For 8 crystals that contain nitrogen, I calculated the band gaps with TPSSh in VASP 6.6.1, and the results are in the table below. Before these calculations, I relaxed the structures with r2SCAN. Unlike the other columns, the mean atomic mass is simply worked out from the formula.

\begin{tabular}{lrrr}
\hline
crystal & structure & band gap (eV) & mean atomic mass (u) \\
\hline
Mg3BN3 & P4/mmm & 0.9 & 18.0 \\
CuCNO & P6\_3mc & 2.5 & 26.4 \\
AgC2N3 & Cmcm & 3.8 & 29.0 \\
MgMoN2 & P6\_3/mmc & 1.2 & 37.1 \\
ZnMoN2 & P6\_3/mmc & 0.8 & 47.3 \\
YN & rock salt & 0.8 & 51.5 \\
LaY3N4 & Pm-3m & 0.4 & 57.7 \\
LaYN2 & P4/mmm & 0.2 & 64.0 \\
\hline
\end{tabular}

In terms of band gap, the range runs from 0.2 eV for LaYN2 up to 3.8 eV for AgC2N3. Where the band gap is larger, the mean atomic mass tends to be lower. Against this, AgC2N3 has a larger band gap than Mg3BN3 (3.8 eV against 0.9 eV), while its mean atomic mass is higher: 29.0 u against 18.0 u. Averaged over the 3 crystals that contain yttrium, the band gap comes to 0.5 eV. For the rest it is 1.8 eV.